Listed here are 7 crystals of space group C2/c together with their density and volume per atom. The calculations used PBE as implemented in VASP 6.6.1. The mean atomic mass is not a calculated result. It follows from the formula.

| crystal | mean atomic mass (u) | density (g/cm³) | volume per atom (Å³) |
|---|---|---|---|
| CuO | 39.8 | 5.9 | 11.1 |
| VAl4N5 | 22.9 | 4.4 | 8.6 |
| Re | 186.2 | 19.4 | 16.0 |
| SbP2 | 61.2 | 4.2 | 24.2 |
| S | 32.1 | 1.6 | 33.8 |
| I | 126.9 | 4.1 | 51.3 |
| NaCl | 29.2 | 2.1 | 23.1 |

On the whole, volume per atom runs against density: where the density is higher, the volume per atom tends to be smaller. The trend does not hold for Re and VAl4N5. Although the density of Re is higher (19.4 g/cm³ versus 4.4 g/cm³), its volume per atom is larger (16.0 Å³ versus 8.6 Å³).

Re is the denser of the two even with more volume per atom. The reason is the mass of its atoms, 186.2 u on average compared with 22.9 u for VAl4N5, because density is mass per atom over volume per atom. The volume per atom is largest for I and smallest for VAl4N5, at 51.3 Å³ and 8.6 Å³ respectively.